Bromine-doped crystals: density of states near the Fermi level and substitution energy

We calculated the density of states near the Fermi level and substitution energy of 18 bromine-doped crystals with PBE+D3(BJ), using GPAW. The results are summarized in the table.

```json
[
  {"crystal": "HfReSe2S2", "crystal structure": "P-6m2", "defect": "Br-doped, cell of 24 atoms", "DOS within 0.4 eV of the Fermi level (states/eV per atom)": 0.53, "substitution energy (eV)": 1.20},
  {"crystal": "NbMoSe3S", "crystal structure": "P3m1", "defect": "Br-doped, cell of 24 atoms", "DOS within 0.4 eV of the Fermi level (states/eV per atom)": 0.39, "substitution energy (eV)": 0.24},
  {"crystal": "HfSiTe", "crystal structure": "P4/nmm", "defect": "Br-doped, cell of 24 atoms", "DOS within 0.4 eV of the Fermi level (states/eV per atom)": 0.23, "substitution energy (eV)": -0.45},
  {"crystal": "Nb2SeS3", "crystal structure": "P3m1", "defect": "Br-doped, cell of 24 atoms", "DOS within 0.4 eV of the Fermi level (states/eV per atom)": 0.60, "substitution energy (eV)": -0.73},
  {"crystal": "HfTaTe2Se2", "crystal structure": "Pm", "defect": "Br-doped, cell of 24 atoms", "DOS within 0.4 eV of the Fermi level (states/eV per atom)": 0.42, "substitution energy (eV)": -0.06},
  {"crystal": "TiSnSe4", "crystal structure": "P-3m1", "defect": "Br-doped, cell of 24 atoms", "DOS within 0.4 eV of the Fermi level (states/eV per atom)": 0.30, "substitution energy (eV)": -0.64},
  {"crystal": "TiSeS", "crystal structure": "P3m1", "defect": "Br-doped, cell of 36 atoms", "DOS within 0.4 eV of the Fermi level (states/eV per atom)": 0.31, "substitution energy (eV)": -0.50},
  {"crystal": "Sc2CuSeS3", "crystal structure": "P-6m2", "defect": "Br-doped, cell of 28 atoms", "DOS within 0.4 eV of the Fermi level (states/eV per atom)": 0.42, "substitution energy (eV)": 0.41},
  {"crystal": "RhTe2", "crystal structure": "CdI2 type", "defect": "Br-doped, cell of 27 atoms", "DOS within 0.4 eV of the Fermi level (states/eV per atom)": 0.47, "substitution energy (eV)": -0.16},
  {"crystal": "HfTaSe4", "crystal structure": "P-6m2", "defect": "Br-doped, cell of 24 atoms", "DOS within 0.4 eV of the Fermi level (states/eV per atom)": 0.55, "substitution energy (eV)": -0.71},
  {"crystal": "MoSnS4", "crystal structure": "Pmmn", "defect": "Br-doped, cell of 24 atoms", "DOS within 0.4 eV of the Fermi level (states/eV per atom)": 0.32, "substitution energy (eV)": -0.28},
  {"crystal": "Zr2Pt3Se8S2", "crystal structure": "P-3m1", "defect": "Br-doped, cell of 45 atoms", "DOS within 0.4 eV of the Fermi level (states/eV per atom)": 0.21, "substitution energy (eV)": 0.12},
  {"crystal": "Pt3Te4", "crystal structure": "R-3m", "defect": "Br-doped, cell of 28 atoms", "DOS within 0.4 eV of the Fermi level (states/eV per atom)": 0.37, "substitution energy (eV)": 0.39},
  {"crystal": "Nb2W2Se7S", "crystal structure": "Pm", "defect": "Br-doped, cell of 24 atoms", "DOS within 0.4 eV of the Fermi level (states/eV per atom)": 0.29, "substitution energy (eV)": -0.70},
  {"crystal": "NbW2MoSe8", "crystal structure": "P-6m2", "defect": "Br-doped, cell of 36 atoms", "DOS within 0.4 eV of the Fermi level (states/eV per atom)": 0.29, "substitution energy (eV)": 0.86},
  {"crystal": "NbSn3Se2S6", "crystal structure": "P-3m1", "defect": "Br-doped, cell of 36 atoms", "DOS within 0.4 eV of the Fermi level (states/eV per atom)": 0.29, "substitution energy (eV)": -0.47},
  {"crystal": "NbMo3Se4S4", "crystal structure": "P3m1", "defect": "Br-doped, cell of 36 atoms", "DOS within 0.4 eV of the Fermi level (states/eV per atom)": 0.31, "substitution energy (eV)": 0.59},
  {"crystal": "ZrTe2", "crystal structure": "CdI2 type", "defect": "Br-doped, −0.75% biaxial strain in the (0001) plane, cell of 27 atoms", "DOS within 0.4 eV of the Fermi level (states/eV per atom)": 0.37, "substitution energy (eV)": -0.87}
]
```

The substitution energy does not follow the density of states near the Fermi level in any clear way across this set. The highest density of states near the Fermi level in the table belongs to Br-doped Nb2SeS3, at 0.60 states/eV per atom, and the lowest to Br-doped Zr2Pt3Se8S2, at 0.21 states/eV per atom. The defects are neutral, and their energies are for atoms exchanged with the pure elements.